### How crystals of space group R-3m that contain tellurium compare in lattice parameter a, band gap and formation energy

Using VASP 6.6.1 and r2SCAN+D4, we calculated the lattice parameter a, band gap and formation energy for 6 crystals of space group R-3m that contain tellurium, and the table shows the results. Unlike the other properties, the mean atomic mass needs no calculation beyond simple arithmetic, since it comes straight from the formula.

\begin{tabular}{lrrrr}
\hline
crystal & mean atomic mass (u) & a (Å) & band gap (eV) & formation energy (eV/atom) \\
\hline
Bi2Te3 & 160.15 & 4.398 & 0.737 & -0.2698 \\
BiSbTe3 & 142.71 & 4.344 & 0.502 & -0.2013 \\
Sb2Te3 & 125.26 & 4.286 & 0.329 & -0.1348 \\
In2Te3 & 122.49 & 4.277 & 0.000 & -0.3712 \\
AgInTe2 & 119.47 & 4.235 & 0.000 & -0.2657 \\
Sb2Te2Se & 115.54 & 4.201 & 0.207 & -0.2001 \\
\hline
\end{tabular}

Put the crystals in order of lattice parameter a, and they are also in order of mean atomic mass, with no exceptions. Bi2Te3 has the largest lattice parameter a in the table, at 4.398 Å, and Sb2Te2Se the smallest, at 4.201 Å.